For 15 crystals of three elements, the mean nearest-neighbour distance and density were calculated with PET-OMat-S in UPET 0.3.1 and collected in the table below. Unlike the other columns, the mean atomic mass came directly from the formula of each crystal.

| crystal | structure | mean nearest-neighbour distance (Å) | density (g/cm³) | mean atomic mass (u) |
|---|---|---|---|---|
| Hg3Te2Se | I-4m2 | 2.8102 | 7.4 | 156 |
| CuAu2Sn3 | P-3m1 | 2.7485 | 10.1 | 136 |
| FeCuPt2 | P4/mmm | 2.6680 | 15.1 | 127 |
| CuAuPd | P2/c | 2.6662 | 13.3 | 122 |
| EuAl2Si2 | P-3m1 | 2.6383 | 4.1 | 52 |
| Mn2PtIr | C2/m | 2.5789 | 16.2 | 124 |
| GaFe6Pt | P4/mmm | 2.5714 | 9.9 | 75 |
| AlCoIr2 | P3m1 | 2.5384 | 14.4 | 118 |
| Li3ICl2 | I4/mmm | 2.5154 | 2.9 | 36 |
| Ti2InC | P6_3/mmc | 2.3565 | 6.1 | 56 |
| HfPbO3 | R3m | 2.1273 | 9.9 | 87 |
| VCoB2 | I-4m2 | 1.9739 | 6.4 | 33 |
| AlGa7N8 | P3m1 | 1.9533 | 5.6 | 39 |
| MgWO4 | P2/c | 1.9186 | 6.6 | 45 |
| ScBN2 | C2/m | 1.6549 | 3.7 | 21 |

In most pairs of crystals, the one with the higher mean atomic mass also had the larger mean nearest-neighbour distance. An example that did not follow was AlCoIr2 against EuAl2Si2. The mean atomic mass was 118 u for AlCoIr2 and 52 u for EuAl2Si2, yet the mean nearest-neighbour distance of AlCoIr2 (2.5384 Å) was smaller than that of EuAl2Si2 (2.6383 Å). The largest mean nearest-neighbour distance in the table belonged to Hg3Te2Se (2.8102 Å), the smallest to ScBN2 (1.6549 Å).